**A look at crystals that contain cobalt through their degree of spin polarisation near the Fermi level, density of states near the Fermi level and maximum atomic spin moment**

Here are 13 crystals that contain cobalt, each with its degree of spin polarisation near the Fermi level, density of states near the Fermi level and maximum atomic spin moment as calculated by PBEsol. The calculations were run in VASP.

```
crystal        structure  degree of spin polarisation (%)  DOS within 0.2 eV of the Fermi level (states/eV per atom)  max. spin moment of an atom (μB)
Co3Cu               Pmmm                             72.4                                                       1.12                              1.61
Fe5Co3              C2/m                             42.7                                                       0.74                              2.53
Co2Ru               C2/m                              4.3                                                       1.22                              1.34
CoNi6Pt            Fm-3m                             76.8                                                       1.54                              1.85
CaCoNiBi2          I-4m2                             39.9                                                       0.89                              0.77
Co2Cu3              Immm                             54.1                                                       0.74                              1.47
CaLaCo2O6          Fm-3m                             82.3                                                       0.87                              1.57
CdCoTe2              R3m                             21.7                                                       0.78                              1.40
Co3Ni               P2/m                             63.7                                                       0.84                              1.65
TiCo3Pt3Mo         P-4m2                             17.5                                                       0.75                              0.75
MnCoSi      half-Heusler                             40.7                                                       0.78                              2.63
ThCo5             P6/mmm                             68.6                                                       1.53                              1.34
Co3Ni3Ru2           P4mm                              6.4                                                       1.59                              1.12
```

In this table, the density of states near the Fermi level and the maximum atomic spin moment show no clear relation to each other. Although Fe5Co3 and TiCo3Pt3Mo share almost the same density of states near the Fermi level, 0.74 states/eV per atom and 0.75 states/eV per atom, the maximum atomic spin moment of Fe5Co3 is 2.53 μB and that of TiCo3Pt3Mo is 0.75 μB.